### Results for crystals of two elements: density of states near the Fermi level and Fermi velocity

The following table summarises density of states near the Fermi level and Fermi velocity for 11 crystals of two elements. The values were computed in SIESTA 5.4.2 at the PBEsol level. The geometries were taken from an earlier relaxation with PBE.

<table>
<tr><th>crystal</th><th>structure</th><th>DOS within 0.2 eV of the Fermi level (states/eV per atom)</th><th>mean Fermi velocity (×10⁵ m/s)</th></tr>
<tr><td>La3In</td><td>Cu3Au type</td><td>1.374</td><td>2.88</td></tr>
<tr><td>FeSb</td><td>NiAs type</td><td>1.056</td><td>2.70</td></tr>
<tr><td>CoCu</td><td>WC type</td><td>1.052</td><td>3.09</td></tr>
<tr><td>BeCo</td><td>CsCl type</td><td>0.955</td><td>3.47</td></tr>
<tr><td>MnSb</td><td>NiAs type</td><td>0.936</td><td>3.77</td></tr>
<tr><td>ZrNi</td><td>Cmcm</td><td>0.694</td><td>3.06</td></tr>
<tr><td>FeNi</td><td>P4/mmm</td><td>0.638</td><td>4.69</td></tr>
<tr><td>LaI</td><td>NiAs type</td><td>0.548</td><td>3.71</td></tr>
<tr><td>RuSi</td><td>P4/nmm</td><td>0.501</td><td>3.78</td></tr>
<tr><td>TaNi2</td><td>I4/mmm</td><td>0.449</td><td>4.05</td></tr>
<tr><td>AlCu3</td><td>Fm-3m</td><td>0.268</td><td>11.89</td></tr>
</table>

A higher Fermi velocity mostly goes with a lower density of states near the Fermi level. An exception is seen for BeCo and ZrNi: BeCo has the higher Fermi velocity of the two (3.47 ×10⁵ m/s against 3.06 ×10⁵ m/s), yet its density of states near the Fermi level is higher (0.955 states/eV per atom against 0.694 states/eV per atom).